The mean nearest-neighbour distance, minimum direct gap and density given here for 9 crystals of four elements came from r2SCAN calculations run in VASP. Mean atomic masses were taken from the formulas, not from the calculations.

| crystal | structure | mean nearest-neighbour distance (Å) | minimum direct gap (eV) | mean atomic mass (u) | density (g/cm³) |
|---|---|---|---|---|---|
| Ga8Sb2As3P3 | Pm | 2.42 | 0.48 | 69.94 | 5.01 |
| NaCu2SbS4 | I-42m | 2.38 | 0.57 | 50.01 | 3.84 |
| Al4Sb2AsP | Pmm2 | 2.49 | 0.99 | 57.17 | 3.74 |
| K2CuSbBr6 | Fm-3m | 2.87 | 1.64 | 74.29 | 3.90 |
| Al3Ga2In2P7 | I-4m2 | 2.40 | 1.90 | 47.63 | 3.63 |
| NaCuH2S2 | Pccm | 1.76 | 2.07 | 25.45 | 2.59 |
| KLiZnTe2 | I-4m2 | 2.93 | 2.11 | 73.32 | 4.24 |
| K3NaTe2O6 | P-3 | 2.14 | 4.22 | 40.96 | 3.72 |
| CsLuC2O6 | C2/c | 1.55 | 5.25 | 42.79 | 4.67 |

The mean nearest-neighbour distance ranged from 1.55 Å for CsLuC2O6 to 2.93 Å for KLiZnTe2. Where the mean nearest-neighbour distance was larger, the mean atomic mass was mostly higher too. An example that did not follow was Al4Sb2AsP against Ga8Sb2As3P3. The mean nearest-neighbour distance was 2.49 Å for Al4Sb2AsP and 2.42 Å for Ga8Sb2As3P3, yet the mean atomic mass of Al4Sb2AsP (57.17 u) was lower than that of Ga8Sb2As3P3 (69.94 u). Ga8Sb2As3P3 and Al3Ga2In2P7 showed that a similar mean nearest-neighbour distance (2.42 Å against 2.40 Å) need not mean a similar mean atomic mass: they had 69.94 u and 47.63 u.